# Oxygen vacancies: outward shift of the neighbours and maximum shift of a host atom

The following table contains calculated values of the outward shift of the neighbours and maximum shift of a host atom for 12 oxygen vacancies. The calculations were carried out in MACE 0.3.16 with MACE-MPA-0.

\begin{tabular}{lrrrr}
\hline
crystal & crystal structure & defect & mean outward shift of neighbours (Å) & max. shift of a host atom (Å) \\
\hline
ScGa3O6 & Cm & O vacancy (next to 1 Ga and 2 Sc), cell of 29 atoms & -0.2 & 1.129 \\
Ca3P2O8 & R-3m & O vacancy (2-fold site), cell of 51 atoms & -0.2 & 0.159 \\
IrO2 & Cmmm & O vacancy (site 1 of 2), +1\% biaxial strain in the (110) plane, cell of 23 atoms & -0.1 & 0.131 \\
HfGeO4 & Cmmm & O vacancy (next to 1 Ge and 2 Hf), cell of 23 atoms & -0.1 & 0.530 \\
ZrHf3O8 & I-42m & O vacancy (10-fold site), cell of 23 atoms & 0.0 & 0.179 \\
AlGaIn2O6 & R3 & O vacancy (site 1 of 2), cell of 39 atoms & 0.0 & 0.445 \\
Al2O3 & R-3 & O vacancy, cell of 39 atoms & 0.0 & 0.199 \\
NiAgO2 & R-3m & O vacancy, cell of 27 atoms & 0.1 & 0.125 \\
Ba2LaCu3O7 & Pmmm & O vacancy (site 4 of 4), cell of 25 atoms & 0.1 & 0.161 \\
YScSiO5 & C2 & O vacancy (site 2 of 10), cell of 31 atoms & 0.2 & 0.213 \\
LuVFeO4 & R3m & O vacancy (next to 3 Lu and 1 V), cell of 27 atoms & 0.2 & 0.496 \\
HfTi2GeO8 & Cmm2 & O vacancy (site 2 of 4), cell of 23 atoms & 0.2 & 0.299 \\
\hline
\end{tabular}

The smallest maximum shift of a host atom is obtained for the O vacancy in NiAgO2, with 0.125 Å, and the largest for the O vacancy in ScGa3O6, with 1.129 Å. Within this table, the maximum shift of a host atom gives no clear indication of the outward shift of the neighbours. Although the maximum shift of a host atom of the O vacancy in Ca3P2O8 (0.159 Å) is close to that of the O vacancy in Ba2LaCu3O7 (0.161 Å), their outward shift of the neighbours differs clearly: -0.2 Å against 0.1 Å.